**Table of work function, net spin moment per atom and surface energy: films that contain manganese**

For 7 films that contain manganese we calculated the work function, net spin moment per atom and surface energy with PBEsol in SIESTA. The values are set out in the following table.

```
crystal,crystal structure,film,work function (eV),net moment per atom (μB),surface energy (J/m²)
Mn2CoAu(110),P4/mmm,4.2 Å,4.6,2.31,2.1
MnAl2Cu(110),P4/mmm,5.9 Å,4.6,0.68,1.9
MnCo(110),CsCl type,6.0 Å,4.5,1.95,3.1
MnPd(110),CsCl type,13.0 Å,4.4,2.23,1.7
MnBi(10-10),NiAs type,14.6 Å,4.3,1.74,0.9
MnGa(001),P2_13,9.4 Å,4.1,1.31,1.6
RbMnSb(100),P4/nmm,4.6 Å,1.8,1.34,0.5
```

There is a general tendency for the work function to be larger where the surface energy is higher. MnCo(110) and MnAl2Cu(110) are an exception: the surface energy of MnCo(110) is higher (3.1 J/m² against 1.9 J/m²), but its work function of 4.5 eV is smaller than that of MnAl2Cu(110) (4.6 eV).